**Calculated minimum direct gap and effective electron mass of crystals that contain caesium**

We begin with a table of 15 crystals that contain caesium. It shows the minimum direct gap and effective electron mass of each crystal, calculated in VASP with PBEsol.

```
crystal                    minimum direct gap (eV)  electron mass (mₑ)
Cs2BrClO6 (Cm)                                4.03               1.010
Cs3AuGe4 (Pmmn)                               0.97               0.921
CsICl2 (R-3m)                                 2.50               0.859
Cs4ZnHgCl8 (Pm)                               3.11               0.781
CsRbSnF6 (P3m1)                               5.44               0.655
CsRb2ScF6 (I4/m)                              6.30               0.507
Cs2CdCl4 (I4/mmm)                             3.60               0.491
CsNaH2O2 (Pm)                                 2.59               0.485
CsSrF3 (cubic perovskite)                     6.25               0.456
Cs3NaIBrCl2 (P4/mmm)                          3.57               0.448
Cs6Cl4O (R-3c)                                2.23               0.389
Cs5Br2Cl3 (Immm)                              4.41               0.387
CsRbI2 (P-3m1)                                3.78               0.332
CsLaSi2O6 (P4/mmm)                            1.54               0.261
Cs2Pb2I3Br3 (Cmmm)                            1.30               0.160
```

The effective electron mass ranges from 0.160 mₑ for Cs2Pb2I3Br3 to 1.010 mₑ for Cs2BrClO6. In this table, minimum direct gap and effective electron mass show no clear relation to each other.

Not every crystal in this list is known to be makeable. Calculations of this kind cannot decide that, and some of these crystals exist only on paper.